## Point defects in crystals that contain indium: distance to the site's neighbours and change in volume per atom

For 9 point defects in crystals that contain indium, distance to the site's neighbours and change in volume per atom were computed at the PBE+D3(BJ) level using VASP and are summarized in the table.

| crystal | crystal structure | defect | mean distance to neighbours (Å) | change in volume (%) |
|---|---|---|---|---|
| Ga3InTe4 | P3m1 | 25% As | 2.47 | -7.6 |
| InAgI4 | P-3m1 | S-doped, cell of 36 atoms | 2.60 | -1.7 |
| InSe | P-6m2 | P-doped, cell of 32 atoms | 2.52 | -1.2 |
| GaInSe2 | R3m | Hg-doped, cell of 28 atoms | 2.67 | -1.0 |
| In2Te5 | Cmc2_1 | 12.5% Sn | 2.99 | -0.5 |
| GaIn3TeSe3 | P3m1 | 16.7% Ge | 2.69 | 0.4 |
| In2Te3 | R-3m | 16.7% Bi | 3.19 | 0.5 |
| GaIn3Se2S2 | P3m1 | Cl-doped, cell of 32 atoms | 2.62 | 0.5 |
| In4TeSeS2 | P3m1 | Br-doped, cell of 32 atoms | 2.84 | 1.5 |

The largest distance to the site's neighbours is found for In2Te3 with 16.7% Bi, the smallest distance to the site's neighbours for Ga3InTe4 with 25% As. Crystals with a larger distance to the site's neighbours tend to have a larger change in volume per atom. For In2Te5 with 12.5% Sn and Cl-doped GaIn3Se2S2 the trend does not hold: In2Te5 with 12.5% Sn has the larger distance to the site's neighbours (2.99 Å, 2.62 Å for Cl-doped GaIn3Se2S2), and its change in volume per atom of -0.5 % is smaller than the 0.5 % of Cl-doped GaIn3Se2S2.